This table collects calculated density and volume per atom for 12 crystals of space group I4/mmm. The calculations were carried out in UPET 0.3.1 with PET-OMat-S. The mean atomic mass in the table is not a calculated result, as it follows directly from the chemical formula.

```
crystal     mean atomic mass (u)  density (g/cm³)  volume per atom (Å³)
Sr2CuI2Cl4                    70              3.4                 34.38
BaRh2As2                      99              7.5                 21.86
Li3ICl2                       36              2.9                 21.02
PrNi2Sb2                     100              8.1                 20.52
Zr2Zn                         83              6.7                 20.52
Cu3AuCl4                      66              6.0                 18.31
Zn3In                         78              7.1                 18.11
Y2SeO2                        58              5.4                 17.88
PrRu2Si2                      80              7.5                 17.62
Al3Ru2                        57              6.8                 13.84
Y2MgO4                        38              5.2                 12.22
Ga2InN3                       49              7.4                 11.03
```

Broadly speaking, the mean atomic mass and the density rise together, though there are some exceptions. Sr2CuI2Cl4 goes against this. Its mean atomic mass is higher than that of Ga2InN3 (70 u against 49 u), yet its density is lower (3.4 g/cm³ against 7.4 g/cm³).

Sr2CuI2Cl4 has heavier atoms than Ga2InN3, yet it is the less dense crystal. This is because density equals the mean atomic mass divided by the volume per atom, and each atom in Sr2CuI2Cl4 occupies more room (34.38 Å³ against 11.03 Å³). The density ranges from 2.9 g/cm³ for Li3ICl2 up to 8.1 g/cm³ for PrNi2Sb2.